**Oxygen vacancies in crystals that contain oxygen: calculated maximum gap near the Fermi level and defect formation energy**

This table gathers calculated values of the maximum gap near the Fermi level and defect formation energy for 10 oxygen vacancies in crystals that contain oxygen. All of them come from PBE calculations run in Quantum ESPRESSO 7.5.

| crystal | crystal structure | defect | max. gap near the Fermi level (eV) | defect formation energy (eV) |
|---|---|---|---|---|
| RbClO3 | R3m | O vacancy, cell of 34 atoms | 3.34 | 1.01 |
| Y2O3 | P-3m1 | O vacancy (4-fold site), +1% biaxial strain in the (0001) plane, cell of 29 atoms | 2.72 | 6.41 |
| Y2SiGeO7 | Cm | O vacancy (site 5 of 5), cell of 32 atoms | 2.70 | 5.89 |
| AlGaO3 | C2/m | O vacancy (next to 2 Al and 1 Ga), cell of 29 atoms | 2.63 | 5.78 |
| CaZrNb2O8 | C2 | O vacancy (site 1 of 4), cell of 23 atoms | 2.39 | 5.39 |
| Al2GaInO6 | Cm | O vacancy (site 3 of 6), cell of 29 atoms | 2.36 | 3.66 |
| Ta3NbO10 | Amm2 | O vacancy (site 1 of 6), cell of 27 atoms | 1.63 | 6.12 |
| ZrTi2Pb3O9 | P4mm | O vacancy (site 4 of 6), cell of 29 atoms | 1.23 | 5.05 |
| MgZnO2 | R-3m | O vacancy (next to 6 Mg), cell of 31 atoms | 0.70 | 6.49 |
| Zn2CdO3 | P3m1 | O vacancy (next to 4 Zn), cell of 23 atoms | 0.32 | 3.71 |

In this table, defect formation energy and maximum gap near the Fermi level show no clear relation to each other. Although the defect formation energy of the O vacancy in Y2O3 (6.41 eV) is close to that of the O vacancy in MgZnO2 (6.49 eV), their maximum gap near the Fermi level differs clearly, at 2.72 eV against 0.70 eV. The defects are neutral, and their energies refer to atoms exchanged with the pure elements.